This entry collects the densities of states near the Fermi level of 11 crystals of four elements. The values are results of vdW-DF2 calculations performed with SIESTA. Structural relaxation preceded these calculations and was carried out with r2SCAN. It should be understood that the mean atomic mass follows from the formula and is not a calculated result.

| crystal | mean atomic mass (u) | DOS within 0.2 eV of the Fermi level (states/eV per atom) |
|---|---|---|
| TaPb2BiO6 (P4/mmm) | 90.0 | 0.168 |
| Sc2Zn4FeGe2 (I4/mmm) | 61.4 | 0.380 |
| Ni2Pd3PtSi3 (Amm2) | 79.6 | 0.239 |
| Hf2NbMoN4 (I-4m2) | 75.2 | 0.553 |
| HfTi4C2N3 (R3m) | 43.6 | 0.303 |
| Sc2Ga4FeGe2 (I4/mmm) | 63.3 | 0.405 |
| CuAgAu3Sn3 (P3m1) | 139.8 | 0.368 |
| GaIn2As2P5 (R3m) | 60.4 | 0.093 |
| PtIrSiGe (Pmn2_1) | 122.0 | 0.150 |
| NiCuAgSn (Pmmm) | 87.2 | 0.435 |
| CuAgAuSn (Pmmm) | 121.8 | 0.292 |

Comparison of the mean atomic mass with the density of states near the Fermi level reveals no consistent tendency in either direction. The density of states near the Fermi level ranges from 0.093 states/eV per atom for GaIn2As2P5 to 0.553 states/eV per atom for Hf2NbMoN4. Sc2Zn4FeGe2 and GaIn2As2P5 have nearly the same mean atomic mass (61.4 u and 60.4 u) but clearly different values of density of states near the Fermi level (0.380 states/eV per atom and 0.093 states/eV per atom).